**Crystals of three elements: density, effective hole mass and band gap**

In this example, 12 crystals of three elements are compared. Their density, effective hole mass and band gap were calculated with LAK, using VASP. It should be kept in mind that the mean atomic mass follows from the formula and is not a result of the calculations.

| crystal | structure | density (g/cm³) | mean atomic mass (u) | hole mass (mₑ) | band gap (eV) |
|---|---|---|---|---|---|
| TiNiSi | half-Heusler | 5.10 | 45 | 0.967 | 0.9 |
| Sr3Si2Sb4 | C2/c | 4.34 | 90 | 0.353 | 0.9 |
| InBN2 | P-4m2 | 6.19 | 38 | 0.368 | 1.3 |
| BaMgTe4 | P2_1/c | 4.84 | 112 | 0.583 | 1.5 |
| ScNbO4 | P-4m2 | 5.07 | 34 | 1.335 | 2.3 |
| Sr4SeS3 | Pm-3m | 3.77 | 66 | 0.574 | 3.1 |
| ScTaO4 | P-4m2 | 7.40 | 48 | 1.329 | 3.2 |
| La2SO2 | P-3m1 | 5.55 | 68 | 1.725 | 3.5 |
| Ca2ZrO4 | I4/mmm | 3.81 | 34 | 1.438 | 3.8 |
| Si3GeO8 | P2 | 4.86 | 24 | 1.079 | 5.2 |
| KHBr2 | I4/mcm | 3.08 | 50 | 1.066 | 5.3 |
| MgAl2O4 | R3m | 3.57 | 20 | 2.079 | 5.7 |

As a rule, crystals with a larger effective hole mass are seen to have a larger band gap as well, although there are exceptions. An exception to this tendency is formed by ScNbO4 and KHBr2. The effective hole mass of ScNbO4 is larger (1.335 mₑ against 1.066 mₑ), yet its band gap (2.3 eV) is smaller than that of KHBr2 (5.3 eV). A second case of this kind is given by TiNiSi and Sr4SeS3. The effective hole mass is 0.967 mₑ for TiNiSi and 0.574 mₑ for Sr4SeS3, so it is larger for TiNiSi. The band gap, however, is 0.9 eV for TiNiSi and 3.1 eV for Sr4SeS3, which means that it is smaller for TiNiSi.